Results for films with (110) faces: band gap and electron affinity

We calculated the band gap and electron affinity of 10 films with (110) faces with PBE, using GPAW, and the results are given below.

<table>
<tr><th>crystal</th><th>crystal structure</th><th>film</th><th>band gap (eV)</th><th>electron affinity (eV)</th></tr>
<tr><td>In5Sb2As3(110)</td><td>–</td><td>11 Å, Sb at the surface</td><td>0.4</td><td>4.125</td></tr>
<tr><td>NaLiSiH6(110)</td><td>F-43m</td><td>7.5 Å</td><td>1.7</td><td>2.946</td></tr>
<tr><td>SrF2(110)</td><td>fluorite</td><td>10.4 Å</td><td>5.4</td><td>0.999</td></tr>
<tr><td>ZrTiO4(110)</td><td>Pmc2_1</td><td>7.2 Å</td><td>3.4</td><td>4.014</td></tr>
<tr><td>InAs(110)</td><td>–</td><td>11 Å, As at the surface</td><td>0.6</td><td>4.265</td></tr>
<tr><td>CuCl(110)</td><td>zinc blende</td><td>9.6 Å</td><td>1.1</td><td>4.141</td></tr>
<tr><td>Cs2GeF6(110)</td><td>Fm-3m</td><td>6.5 Å</td><td>6.0</td><td>1.973</td></tr>
<tr><td>GeSiC2(110)</td><td>I-42d</td><td>9.5 Å, H-capped</td><td>2.2</td><td>2.647</td></tr>
<tr><td>CdS(110)</td><td>zinc blende</td><td>18.7 Å</td><td>1.3</td><td>4.657</td></tr>
<tr><td>KBH4(110)</td><td>F-43m</td><td>9.5 Å</td><td>5.3</td><td>1.224</td></tr>
</table>

For electron affinity, the extremes were CdS(110) at 4.657 eV and SrF2(110) at 0.999 eV. Crystals with a larger band gap mostly had a smaller electron affinity. This did not hold for CdS(110) and In5Sb2As3(110). CdS(110) had a larger band gap (1.3 eV, against 0.4 eV for In5Sb2As3(110)), and yet its electron affinity was larger: 4.657 eV against 4.125 eV.